Calculated minimum direct gaps for crystals of space group Cmcm

Using VASP with r2SCAN+rVV10, we computed the minimum direct gaps of 9 crystals of space group Cmcm. The table gives the values. The structures used here had been relaxed beforehand with r2SCAN. Unlike the other columns, the mean atomic mass followed directly from the formula.

```
crystal	minimum direct gap (eV)	mean atomic mass (u)
WS3	0.573	70.0
InCl	1.472	75.1
InI	1.577	120.9
InBr	1.588	97.4
WO3	1.785	58.0
SrHfO3	4.563	62.8
CaHf2O5	5.248	59.6
MgHf2O5	5.392	57.7
Al2O3	5.576	20.4
```

There was a general trend in the table for the mean atomic mass to be lower when the minimum direct gap was larger. Comparing InI with WS3 gave an exception. InI had a larger minimum direct gap, 1.577 eV against 0.573 eV, and still a mean atomic mass that was higher, 120.9 u against 70.0 u. Averaged over the 5 crystals that contain oxygen, the minimum direct gap was 4.513 eV. For the remaining crystals the mean was 1.302 eV.